**Surface energy and density of states near the Fermi level of films that contain gallium from calculation**

For 13 films that contain gallium, the following table gives the surface energy and density of states near the Fermi level. These values come from calculations with PBEsol, carried out in VASP 6.6.1.

| crystal | crystal structure | film | surface energy (J/m²) | DOS within 0.2 eV of the Fermi level (states/eV per atom) |
|---|---|---|---|---|
| Ta3Ga2(100) | P4/mbm | 13.7 Å | 2.96 | 0.6 |
| HfGaCo(10-10) | P-62m | 6.0 Å | 2.46 | 1.1 |
| Al2GaCo3(110) | P4/mmm | 6.0 Å | 2.22 | 0.9 |
| AlGaFe3(10-11) | R-3m | 8.3 Å | 2.07 | 0.8 |
| Zr2Ga(101) | I4/mcm | 10.5 Å | 1.87 | 1.0 |
| HfGa2(001) | I4_1/amd | 6.3 Å | 1.51 | 0.4 |
| Ga2Cu(110) | antifluorite | 8.1 Å | 1.07 | 0.4 |
| Al6Ga(100) | C2/m | 9.4 Å | 1.03 | 0.4 |
| GaInPt(110) | half-Heusler | 8.7 Å | 0.99 | 0.4 |
| Ga2InAu2(0001) | P6_3/mmc | 19.3 Å | 0.84 | 0.4 |
| AlGaAu(110) | P4mm | 10.8 Å | 0.81 | 0.3 |
| Ga4In(100) | P4/nbm | 11.4 Å | 0.68 | 0.4 |
| BaScGa8(010) | C2/m | 9.2 Å | 0.64 | 0.3 |

The two ends of the table in surface energy are Ta3Ga2(100), with 2.96 J/m², and BaScGa8(010), with 0.64 J/m², the former having the highest surface energy and the latter the lowest surface energy. A general trend links the two properties, in that a higher density of states near the Fermi level usually comes with a higher surface energy. Zr2Ga(101) and Ta3Ga2(100) run against this tendency. Zr2Ga(101) has the higher density of states near the Fermi level (1.0 states/eV per atom against 0.6 states/eV per atom), while its surface energy of 1.87 J/m² is lower than the 2.96 J/m² of Ta3Ga2(100). Among the crystals in the table, 3 contain indium. Their mean surface energy is 0.84 J/m², whereas the mean for the others is 1.66 J/m².